### Calculated shear modulus and refractive index of crystals that contain oxygen

Here you find 13 crystals that contain oxygen with their shear modulus and refractive index, each calculated with r2SCAN in the unnamed plane-wave code.

```
crystal                    shear modulus (GPa)  long-wavelength refractive index
SiO2 (I-42d)                              31.4                             1.466
SiGeO4 (C222_1)                           32.7                             1.571
Al3GaO6 (R-3)                            127.6                             1.776
Mg2SnO4 (spinel)                          73.1                             1.873
SrCaO2 (P4/mmm)                           68.3                             1.879
GaInO3 (P6_3/mmc)                         83.0                             2.023
SnO2 (rutile)                             98.2                             2.029
TaInO4 (P2/c)                             76.3                             2.120
ScNbO4 (P2/c)                             69.3                             2.232
Ti2N2O (Cmc2_1)                           31.0                             2.349
TiO2 (C2/m)                               67.6                             2.352
SrTiO3 (cubic perovskite)                122.2                             2.374
TaAgO3 (R-3c)                             79.8                             2.438
```

If you sort by shear modulus, the refractive indices come out with no clear pattern. Compare SrCaO2 with TiO2. Their shear moduli almost match, at 68.3 GPa and 67.6 GPa, while their refractive indices differ clearly, at 1.879 and 2.352.